Listed here are 10 crystals that contain chlorine with their band gap and effective electron mass, all calculated at the MS2 level using GPAW. Before the calculations, the structures were relaxed using r2SCAN.

| crystal | structure | band gap (eV) | electron mass (mₑ) |
|---|---|---|---|
| CsSnI2Cl | P4/mmm | 0.316 | 0.07 |
| Cs2SnI4BrCl | I4mm | 0.882 | 0.36 |
| Cs2AgSbCl6 | Fm-3m | 1.449 | 0.36 |
| LiScAg2Cl6 | Fm-3m | 2.052 | 0.39 |
| Cs2SnBr3Cl3 | R3m | 2.408 | 0.51 |
| Tl2GeSnCl6 | Pm | 3.087 | 1.09 |
| K2GeSnCl6 | Pm | 3.230 | 1.74 |
| Cs2GeSnCl6 | Pm | 3.673 | 2.16 |
| KClO3 | R3m | 5.613 | 1.06 |
| RbClO3 | R3m | 5.757 | 1.16 |

The largest effective electron mass belongs to Cs2GeSnCl6 (2.16 mₑ), the smallest effective electron mass to CsSnI2Cl (0.07 mₑ). Crystals with a larger band gap tend to have a larger effective electron mass as well. The tendency does not hold for KClO3 against K2GeSnCl6: the band gap is larger for KClO3 (5.613 eV against 3.230 eV), whereas its effective electron mass is smaller (1.06 mₑ against 1.74 mₑ). Bear in mind that some of these crystals exist only on paper, and calculations of this kind do not tell us which can be made.